Computed density and mean nearest-neighbour distance of crystals that contain phosphorus

For 14 crystals that contain phosphorus, the density and mean nearest-neighbour distance listed in the table are results of calculations carried out with UPET at the PET-OMat-S level. Unlike the other entries, the mean atomic mass is taken from the formula rather than from the calculations.

| crystal | structure | density (g/cm³) | mean atomic mass (u) | mean nearest-neighbour distance (Å) |
|---|---|---|---|---|
| CrFeCo2P2 | P-62m | 7.200 | 47.9 | 2.2273 |
| Fe2Sb2PS | Pm | 6.865 | 69.7 | 2.3525 |
| CdCuP | P6_3/mmc | 6.601 | 69.0 | 2.5144 |
| AlIn5P2N4 | Cm | 5.540 | 59.9 | 2.1718 |
| GdYP2 | R-3m | 5.507 | 77.0 | 2.8500 |
| In5Sb3AsP | R3m | 5.246 | 104.5 | 2.7279 |
| GaIn3As3P | Pmm2 | 5.083 | 83.7 | 2.5850 |
| HgP4 | P4_12_12 | 4.994 | 64.9 | 2.3070 |
| Ga2SbP | R3m | 4.784 | 73.0 | 2.4646 |
| Al2Ga2P3N | Fmm2 | 3.479 | 37.5 | 2.1284 |
| SrLiAlIn2P4 | P-42m | 3.454 | 52.8 | 2.5362 |
| Al2GaP2N | P3m1 | 3.129 | 33.3 | 2.1546 |
| Al4GaAsP4 | R3m | 2.923 | 37.6 | 2.3916 |
| TiVP4O14 | P1 | 2.759 | 22.3 | 1.5758 |

The largest mean nearest-neighbour distance in the set belongs to GdYP2 (2.8500 Å), and the smallest to TiVP4O14 (1.5758 Å). In most of these crystals a larger mean nearest-neighbour distance is matched by a higher mean atomic mass, although this holds as a tendency rather than a rule. A counterexample is provided by SrLiAlIn2P4, whose mean nearest-neighbour distance is larger than that of Fe2Sb2PS (2.5362 Å against 2.3525 Å) while its mean atomic mass is lower (52.8 u against 69.7 u).